**Table of band gap, density and mean nearest-neighbour distance: crystals that contain hafnium**

Here are the band gap, density and mean nearest-neighbour distance of 14 crystals that contain hafnium. None of these values is taken from experiment: each comes from my own AM05 calculation in VASP.

| crystal | structure | band gap (eV) | density (g/cm³) | mean nearest-neighbour distance (Å) |
|---|---|---|---|---|
| HfSiC2 | P-4m2 | 0.00 | 7.42 | 1.988 |
| Hf3VWC5 | R3m | 0.00 | 12.56 | 2.198 |
| HfSi2N4 | R3m | 2.43 | 6.88 | 1.866 |
| HfTi3O8 | P-4m2 | 2.34 | 6.23 | 1.931 |
| Hf4Ti2SiGeO16 | Pmmm | 1.50 | 7.37 | 1.917 |
| Sr2HfSnO6 | I4/m | 4.14 | 7.04 | 2.167 |
| HfC | P6_3mc | 0.00 | 11.16 | 2.172 |
| HfSiO4 | F-43m | 5.09 | 3.26 | 1.677 |
| Hf3TiGe4 | Cmmm | 0.00 | 9.69 | 2.630 |
| Hf4AlGeC2 | P-6m2 | 0.00 | 10.99 | 2.413 |
| HfTi2MoSi4 | Pm | 0.00 | 6.78 | 2.477 |
| HfTiPb2O6 | Fm-3m | 2.36 | 9.50 | 2.140 |
| HfWN2 | P4/mmm | 0.00 | 15.37 | 2.191 |
| HfGeSO2 | P4/mmm | 0.56 | 6.38 | 2.277 |

I find the highest density for HfWN2 (15.37 g/cm³) and the lowest for HfSiO4 (3.26 g/cm³). In most cases, the crystal with the larger band gap has the lower density.

One counterexample is HfTiPb2O6 compared with HfTi2MoSi4. Its band gap is larger (2.36 eV versus 0.00 eV), while its density is higher (9.50 g/cm³ versus 6.78 g/cm³). The mean density is 6.34 g/cm³ among the 5 crystals that contain silicon and 9.88 g/cm³ among the others.

I keep in mind that AM05 usually gives band gaps smaller than those measured.